**Nickel vacancies: maximum shift of a host atom, defect formation energy and outward shift of the neighbours**

Below are calculated maximum shift of a host atom, defect formation energy and outward shift of the neighbours for 7 nickel vacancies. Method: PET-MAD-S 1.6, program: UPET.

| crystal | crystal structure | defect | max. shift of a host atom (Å) | defect formation energy (eV) | mean outward shift of neighbours (Å) |
|---|---|---|---|---|---|
| GaNi | CsCl type | Ni vacancy, cell of 31 atoms | 0.1 | -0.52 | -0.1 |
| AlNi | CsCl type | Ni vacancy, cell of 31 atoms | 0.0 | -0.38 | 0.0 |
| NiSi | P2_13 | Ni vacancy, cell of 31 atoms | 0.2 | 0.25 | -0.1 |
| Ni2B | I4/mcm | Ni vacancy, cell of 23 atoms | 0.1 | 0.89 | 0.0 |
| NiB | Cmcm | Ni vacancy, cell of 23 atoms | 0.1 | 1.25 | 0.0 |
| CaNi2 | cubic Laves | Ni vacancy, cell of 23 atoms | 0.1 | 1.30 | 0.1 |
| NiAs2 | Pa-3 | Ni vacancy, cell of 23 atoms | 0.1 | 2.38 | 0.0 |

There is a rough trend. A higher defect formation energy usually comes with a larger outward shift of the neighbours. The Ni vacancy in NiSi and the Ni vacancy in AlNi go against this. The Ni vacancy in NiSi has the higher defect formation energy of the two (0.25 eV against -0.38 eV), yet its outward shift of the neighbours is smaller: -0.1 Å against 0.0 Å. The defect formation energy runs from -0.52 eV for the Ni vacancy in GaNi up to 2.38 eV for the Ni vacancy in NiAs2.

All defects here are neutral. Their energies are for atoms exchanged with the pure elements.